Calculated band gap and electron affinity of films that contain indium

The table lists the band gap and electron affinity of 6 films that contain indium. All values were calculated with r2SCAN+SOC in the unnamed code. The structures were relaxed with a different method, PBE, before these calculations.

| crystal | crystal structure | film | band gap (eV) | electron affinity (eV) |
|---|---|---|---|---|
| In2Te2S(010) | Cm | 4.3 Å | 1.930 | 3.677 |
| AlInSbN(11-20) | P3m1 | 3.9 Å | 1.741 | 3.557 |
| AlInP2(11-20) | R3m | 4.0 Å | 2.377 | 3.617 |
| GaInSbP(11-20) | R3m | 6.4 Å | 0.382 | 4.674 |
| ScInN2(110) | P4/mmm | 4.6 Å | 0.229 | 3.704 |
| InAs(110) | zinc blende | 17.5 Å | 0.568 | 4.479 |

In most pairs of crystals, the one with the larger band gap has the smaller electron affinity. In2Te2S(010) and AlInSbN(11-20) go against this. Although In2Te2S(010) has the larger band gap of the two (1.930 eV and 1.741 eV), its electron affinity of 3.677 eV is larger than the 3.557 eV of AlInSbN(11-20).